# Calculated mean nearest-neighbour distances of crystals of space group P1 that contain tellurium

I calculated the mean nearest-neighbour distances of 13 crystals of space group P1 that contain tellurium with PET-MAD-S 1.6, running UPET, and set out the values in the table below. The mean atomic mass is derived from the formula of each crystal and not from the calculations.

```
crystal,mean nearest-neighbour distance (Å),mean atomic mass (u)
Mg2Zn2TeSeS2,2.4325,56
Cd2Cu4Si2Te7Se,2.5337,94
Zn2Cd2SnTe5,2.7422,111
Sn2Sb2Te5,2.9698,124
Hf2Sn2TeSe2S5,2.5989,87
GaIn3Te3Se,2.9616,109
ZnCu2GeTeSe3,2.4326,79
Zn4Cd8Te4Se3S5,2.5194,86
Zn2Cd3HgTe6,2.7111,120
Zn3Cd3Te4SeS,2.5744,96
Cu2HgSiTe3Se,2.4927,102
ZnCdHgTe3,2.7111,127
Al2CuAgTe4,2.5935,92
```

The mean nearest-neighbour distance ranges from 2.4325 Å for Mg2Zn2TeSeS2 to 2.9698 Å for Sn2Sb2Te5. I find that mean nearest-neighbour distance and mean atomic mass tend to rise together: where the mean nearest-neighbour distance is larger, the mean atomic mass is usually higher as well. I note an exception in Hf2Sn2TeSe2S5 and Cu2HgSiTe3Se. Although Hf2Sn2TeSe2S5 has a larger mean nearest-neighbour distance (2.5989 Å) than Cu2HgSiTe3Se (2.4927 Å), its mean atomic mass of 87 u is lower than the 102 u found for Cu2HgSiTe3Se.